Calculated band gaps (method GLLB-SC, code GPAW) are tabulated for 8 crystals that contain chlorine. The crystal structures had been relaxed beforehand with r2SCAN+D3(BJ). Mean atomic masses are taken from the chemical formula, not calculated.

```
crystal	structure	mean atomic mass (u)	band gap (eV)
BeCl2	Ibam	26.6	10.41
MgCl2	Pmma	31.7	8.08
MgCd2Cl6	P-31m	51.3	6.27
ZrHfCl8	P2	55.3	6.03
SnCl4	P-43m	52.1	5.39
Hg3Bi2S2Cl8	C2/m	91.2	4.84
HgCl	I4/mmm	118.0	3.65
BiTeCl	P6_3mc	124.0	2.19
```

Across the table, the mean atomic mass largely falls as the band gap rises. ZrHfCl8 has a larger band gap than SnCl4, 6.03 eV against 5.39 eV, but a higher mean atomic mass, 55.3 u against 52.1 u. This runs against the trend. In the table, BiTeCl has the smallest band gap, 2.19 eV, and BeCl2 the largest, 10.41 eV.